Using r2SCAN in VASP, the electron affinity, minimum direct gap and ionisation energy were calculated for 16 films with (110) faces, and the results are tabulated below. All structures were relaxed with PBE before these calculations.

```
crystal        crystal structure              film  electron affinity (eV)  minimum direct gap (eV)  ionisation energy (eV)
BN(110)              zinc blende             3.8 Å                     5.4                      1.3                     6.5
TiSnS4(110)                 Imma             7.6 Å                     5.6                      0.9                     6.4
InP(110)             zinc blende             8.4 Å                     3.9                      1.5                     5.5
CdSiAs2(110)               I-42d             6.3 Å                     4.7                      0.6                     5.3
Mg3Zn2O5(110)             I4/mmm             8.6 Å                     2.6                      3.0                     5.2
ZnO(110)               rock salt            10.7 Å                     4.9                      0.4                     5.2
ZnGeAs2(110)               I-42d            10.2 Å                     4.6                      0.9                     5.2
AlSb(110)            zinc blende            15.4 Å                     4.2                      1.5                     5.1
GeSiC2(110)                I-42d  11.1 Å, H-capped                     2.6                      2.4                     5.0
PbTe(110)              rock salt             4.6 Å                     3.6                      1.5                     5.0
HfGeTe4(110)              Cmc2_1             7.7 Å                     4.4                      0.6                     4.9
TlAs(110)            zinc blende             6.7 Å                     4.5                      0.5                     4.9
InSb(110)            zinc blende             9.4 Å                     3.8                      1.0                     4.8
InBi(110)            zinc blende             4.8 Å                     3.7                      1.3                     4.6
Sc3In2N5(110)             I4/mmm             6.9 Å                     3.3                      1.1                     4.2
BaS(110)               rock salt             6.8 Å                     2.1                      1.5                     3.6
```

On the whole, the minimum direct gap falls as the electron affinity rises. Compare BN(110) with HfGeTe4(110): the electron affinity is 5.4 eV against 4.4 eV, so larger for BN(110), while the minimum direct gap of BN(110) is larger, 1.3 eV against 0.6 eV. Splitting the table, the 3 crystals that contain arsenic give a mean minimum direct gap of 0.7 eV, and the rest give 1.4 eV. Values of minimum direct gap range from 0.4 eV for ZnO(110) to 3.0 eV for Mg3Zn2O5(110).